**Effective hole mass, effective electron mass and band gap of crystals of four elements**

What follows is a table of effective hole mass, effective electron mass and band gap for 10 crystals of four elements, computed with LDA in SIESTA. All calculations start from structures already relaxed with PBEsol.

```
crystal      structure  hole mass (mₑ)  electron mass (mₑ)  band gap (eV)
Al2GaIn2As5         Cm            0.10                0.04            0.5
Ga2In3AsP4        Imm2            0.12                0.05            0.5
Al3Ga2SbAs4      I-4m2            0.15                0.07            0.8
AlGaInP3          P3m1            0.24                0.12            1.0
YSc3GaN5            Cm            0.51                0.27            0.3
YSc3In2N6         C2/m            0.48                0.30            0.6
HfSnPb2O6         P4mm            1.01                0.39            2.3
Sc2AlInN4         P2/m            0.44                0.40            0.8
CaLi2PbO4        I-42m            3.21                0.55            1.6
Sc2Si3N4O3     P-42_1m            1.82                1.08            2.3
```

For the 3 entries that contain oxygen, the mean band gap comes to 2.1 eV. The remaining crystals average 0.6 eV. Crystals with a larger band gap mostly have a larger effective electron mass as well, though not in every case. Al3Ga2SbAs4 goes against this: its band gap is larger than that of YSc3GaN5 (0.8 eV against 0.3 eV), yet its effective electron mass is smaller, 0.07 mₑ against 0.27 mₑ.